Here are 10 point defects in crystals that contain tin together with their outward shift of the neighbours, gap between filled and empty levels, defect formation energy and maximum shift of a host atom. These values are calculated, not measured: the method is PBEsol, and the program is GPAW.

\begin{tabular}{lrrrrrr}
\hline
crystal & crystal structure & defect & mean outward shift of neighbours (Å) & gap between filled and empty levels (eV) & defect formation energy (eV) & max. shift of a host atom (Å) \\
\hline
Si5Sn & P2\_1/m & Si vacancy (site 3 of 5), cell of 23 atoms & -0.53 & 0.000 & 2.1 & 1.859 \\
Si5Ge3Sn2 & Cm & Sn vacancy (next to 4 Ge), cell of 29 atoms & -0.47 & 0.000 & 2.3 & 0.706 \\
Si5Sn2C & Cmm2 & Si vacancy (site 2 of 3), cell of 31 atoms & -0.38 & 0.000 & 0.9 & 0.610 \\
Si3Ge2Sn & P3m1 & Ge vacancy (site 1 of 2), cell of 23 atoms & -0.30 & 0.000 & 2.3 & 0.315 \\
Si2GeSn & P-4m2 & Si-on-Sn antisite, cell of 32 atoms & -0.17 & 0.152 & -0.3 & 0.173 \\
SnPbO3 & R3c & Sn-on-Pb antisite, cell of 30 atoms & -0.04 & 1.015 & 0.2 & 0.055 \\
Sn3Se2S4 & – & Se-on-Sn antisite (next to 5 S and 1 Se), sheet, cell of 27 atoms & -0.04 & 1.064 & 1.9 & 0.043 \\
SiGe2Sn & I-42d & Si-on-Ge antisite, −3\% biaxial strain in the (001) plane, cell of 32 atoms & -0.03 & 0.236 & 0.0 & 0.040 \\
Si4Ge5Sn & Imm2 & Sn-on-Ge antisite (site 1 of 5), cell of 30 atoms & 0.12 & 0.074 & 0.3 & 0.125 \\
Si5Ge7Sn2 & Imm2 & Sn-on-Si antisite (site 1 of 3), cell of 28 atoms & 0.17 & 0.020 & 0.2 & 0.198 \\
\hline
\end{tabular}

The mean gap between filled and empty levels is 0.080 eV for the 6 crystals that contain germanium and 0.520 eV for those that do not. In most rows, the gap between filled and empty levels is smaller when the maximum shift of a host atom is larger. This is a tendency rather than a strict rule. An exception appears with the Si-on-Sn antisite in Si2GeSn and the Sn-on-Ge antisite in Si4Ge5Sn. Although the Si-on-Sn antisite in Si2GeSn has the larger maximum shift of a host atom (0.173 Å against 0.125 Å), its gap between filled and empty levels of 0.152 eV is larger than the 0.074 eV of the Sn-on-Ge antisite in Si4Ge5Sn.